The table below gives the mean nearest-neighbour distance, minimum direct gap and surface energy of 12 films with (010) faces, all calculated with PBE in GPAW.

| crystal | crystal structure | film | mean nearest-neighbour distance (Å) | minimum direct gap (eV) | surface energy (J/m²) |
|---|---|---|---|---|---|
| CaMgF4(010) | Cmmm | 14.3 Å | 2.072 | 5.88 | 0.471 |
| AlB2N3(010) | Cm | 6.6 Å | 1.536 | 2.15 | 1.343 |
| CsRbLu2Se4(010) | C2/m | 8.4 Å | 2.918 | 2.10 | 0.394 |
| BiSeI(010) | Pnma | 4.2 Å | 2.750 | 2.07 | 0.148 |
| HfSnO4(010) | Cmmm | 13.8 Å | 2.038 | 1.80 | 1.087 |
| Al2GaIn2As5(010) | Cm | 4.2 Å | 2.472 | 1.78 | 0.448 |
| MgZn2O3(010) | Imm2 | 9.8 Å | 1.944 | 1.77 | 0.911 |
| Ga2Se3(010) | Cc | 6.0 Å | 2.387 | 1.60 | 0.299 |
| GeSe2(010) | Fdd2 | 16.1 Å | 2.400 | 1.05 | 0.182 |
| Ga3InAs4(010) | Cm | 10.4 Å | 2.501 | 0.94 | 0.430 |
| Al3Ga3Bi2SbAs3(010) | Cm | 12.8 Å | 2.551 | 0.76 | 0.383 |
| Ge2SiN4(010) | P2_1/m | 4.6 Å | 1.754 | 0.48 | 2.226 |

Sorting by surface energy does not sort the minimum direct gap in any recognizable way. The minimum direct gap ranges from 0.48 eV for Ge2SiN4(010) to 5.88 eV for CaMgF4(010).